# Crystals that contain germanium: minimum direct gap, mean nearest-neighbour distance and density

For 11 crystals that contain germanium, the minimum direct gap, mean nearest-neighbour distance and density were calculated with LDA+U, using SIESTA 5.4.2. The results are collected in the table that follows. Unlike the other columns, the mean atomic mass was not calculated but derived from each formula.

| crystal | minimum direct gap (eV) | mean nearest-neighbour distance (Å) | mean atomic mass (u) | density (g/cm³) |
|---|---|---|---|---|
| Li8GeSnO8 (Amm2) | 3.22 | 1.874 | 20.8 | 3.52 |
| SiGeO4 (P6_3mc) | 4.19 | 1.625 | 27.5 | 2.42 |
| SiGeO4 (Cmmm) | 2.93 | 1.798 | 27.5 | 5.35 |
| TiGeO4 (Cmmm) | 1.29 | 1.914 | 30.7 | 5.15 |
| TiGeSn2O8 (P-1) | 2.00 | 1.939 | 40.5 | 6.14 |
| TiGeSn2O8 (Cmm2) | 1.88 | 1.947 | 40.5 | 6.11 |
| GeSnO4 (Cmmm) | 0.65 | 1.928 | 42.6 | 6.56 |
| ZrGeSn2O8 (Cmm2) | 1.64 | 1.973 | 44.1 | 6.32 |
| HfTiGe2O6 (Amm2) | 2.55 | 1.914 | 46.8 | 6.16 |
| HfGeSn2O8 (Cmm2) | 1.60 | 1.971 | 51.4 | 7.44 |
| HfGeO4 (Cmmm) | 1.41 | 1.935 | 52.5 | 8.07 |

As a rule, though not without exceptions, the mean atomic mass rises with the density. The tendency does not hold everywhere. For GeSnO4, the density is 6.56 g/cm³, above the 6.16 g/cm³ of HfTiGe2O6, but the mean atomic mass of GeSnO4, 42.6 u, is lower than that of HfTiGe2O6, 46.8 u. Density is the mean atomic mass divided by the volume per atom. For HfTiGe2O6 the volume per atom is 12.6 Å³, while for GeSnO4 it is 10.8 Å³, and this difference more than offsets the heavier atoms of HfTiGe2O6, making it the less dense crystal. The density increases without interruption in the series TiGeSn2O8 (Cmm2) 6.11 g/cm³, ZrGeSn2O8 6.32 g/cm³, HfGeSn2O8 7.44 g/cm³, in which one element descends through its group.